### Formation energy, volume per atom and density of crystals of three elements

The table lists the formation energy, volume per atom and density of 9 crystals of three elements, calculated with PBEsol in VASP.

<table>
<tr><th>crystal</th><th>formation energy (eV/atom)</th><th>volume per atom (Å³)</th><th>density (g/cm³)</th></tr>
<tr><td>ZrNb5N6 (R32)</td><td>−1.4491</td><td>10.63</td><td>8.33</td></tr>
<tr><td>Y3ScO6 (P3m1)</td><td>−3.6048</td><td>12.66</td><td>5.35</td></tr>
<tr><td>Al3NiRu2 (P4/mmm)</td><td>−0.6727</td><td>12.76</td><td>7.41</td></tr>
<tr><td>LiPd3Pt6 (Pm)</td><td>−0.1565</td><td>14.53</td><td>17.10</td></tr>
<tr><td>TaNb3Al8 (Cm)</td><td>−0.3130</td><td>15.89</td><td>5.88</td></tr>
<tr><td>Ni2CuSn3 (R-3c)</td><td>−0.2308</td><td>17.19</td><td>8.65</td></tr>
<tr><td>In2BP3 (I-4m2)</td><td>0.0588</td><td>20.06</td><td>4.60</td></tr>
<tr><td>HfSn3S8 (P-4m2)</td><td>−0.5156</td><td>21.81</td><td>5.02</td></tr>
<tr><td>Zn4Bi3Sb (P-6m2)</td><td>0.1111</td><td>23.37</td><td>8.97</td></tr>
</table>

Where the volume per atom is larger, the formation energy is mostly higher too. HfSn3S8 and LiPd3Pt6 run against this: HfSn3S8 has the larger volume per atom (21.81 Å³ against 14.53 Å³), yet its formation energy is lower, −0.5156 eV/atom against −0.1565 eV/atom.